## Crystals of two elements: calculated volume per atom and density

The volume per atom and density in this table belong to 8 crystals of two elements and result from calculations with SevenNet-0 in SevenNet.

| crystal | structure | volume per atom (Å³) | density (g/cm³) |
|---|---|---|---|
| CeZr | R-3m | 25.1 | 7.64 |
| Co9Mo | P-6m2 | 11.6 | 8.99 |
| FeN | zinc blende | 9.5 | 6.13 |
| Si4Sn | R3m | 22.8 | 3.37 |
| HfO | P-62m | 12.4 | 13.01 |
| CeO2 | fluorite | 13.6 | 7.00 |
| Cu5Sn3 | P-6m2 | 17.1 | 8.17 |
| TiMo7 | P2/m | 15.9 | 9.37 |

Of all entries, CeZr shows the largest volume per atom (25.1 Å³) and FeN the smallest (9.5 Å³). Knowing the density of a crystal here tells you little about its volume per atom. Mean atomic mass divided by volume per atom gives the density. If the mass is in u and the volume in Å³, the factor 1.6605 turns the quotient into g/cm³.